**Crystals of space group Cmcm that contain phosphorus and their calculated band gap and mean nearest-neighbour distance**

Using CP2K 2026.2 at the LDA level, the band gap and mean nearest-neighbour distance were computed for 8 crystals of space group Cmcm that contain phosphorus, and the table below reports them. The mean atomic mass listed here is derived from the formula, not computed by the workflow.

| crystal | band gap (eV) | mean nearest-neighbour distance (Å) | mean atomic mass (u) |
|---|---|---|---|
| CrPO4 | 0.6 | 1.60 | 24.49 |
| B2SbP3 | 0.0 | 1.95 | 39.38 |
| CdAgPO4 | 0.9 | 1.74 | 45.04 |
| ScB2P3 | 0.0 | 1.94 | 26.58 |
| BiPO4 | 3.6 | 1.68 | 50.66 |
| AlB2P3 | 0.4 | 1.90 | 23.59 |
| NiP | 0.0 | 2.25 | 44.83 |
| ZrP5 | 0.0 | 2.33 | 41.02 |

Looking at the mean nearest-neighbour distance column, ZrP5 stands at the top with 2.33 Å, whereas CrPO4, at 1.60 Å, has the smallest mean nearest-neighbour distance of the table. In general, a larger band gap goes along with a smaller mean nearest-neighbour distance in these crystals, with some exceptions. Not every pair fits the tendency. The band gap of CdAgPO4 (0.9 eV) is larger than that of CrPO4 (0.6 eV), but the mean nearest-neighbour distance of CdAgPO4, 1.74 Å, is larger than the 1.60 Å found for CrPO4.